### A table of crystals of space group R-3m that contain oxygen and their lattice parameter c, minimum direct gap and density

This table covers 6 crystals of space group R-3m that contain oxygen. Its columns show the lattice parameter c, minimum direct gap and density. Each value is the result of a calculation with LDA, done in ABINIT.

```
crystal,c (Å),minimum direct gap (eV),density (g/cm³)
SrCaO2,16.9610,3.393,4.551
SrHgO2,18.7551,2.722,7.000
BaHgO2,19.0969,2.535,6.817
HgPbO2,19.3124,1.609,9.364
NaRhO2,14.9009,1.424,6.377
NaCoO2,15.0534,0.826,5.334
```

At the top for lattice parameter c stands HgPbO2, with 19.3124 Å. At the bottom stands NaRhO2, with 14.9009 Å. Crystals with a higher density mostly have a larger lattice parameter c as well. The rule is not strict, though.

NaRhO2 and SrCaO2 go against the trend. The density is 6.377 g/cm³ for NaRhO2 and 4.551 g/cm³ for SrCaO2. But the lattice parameter c is 14.9009 Å for NaRhO2 and 16.9610 Å for SrCaO2, so it is smaller for NaRhO2. On average, the lattice parameter c is 19.0548 Å for the 3 crystals that contain mercury, and 15.6384 Å for the others.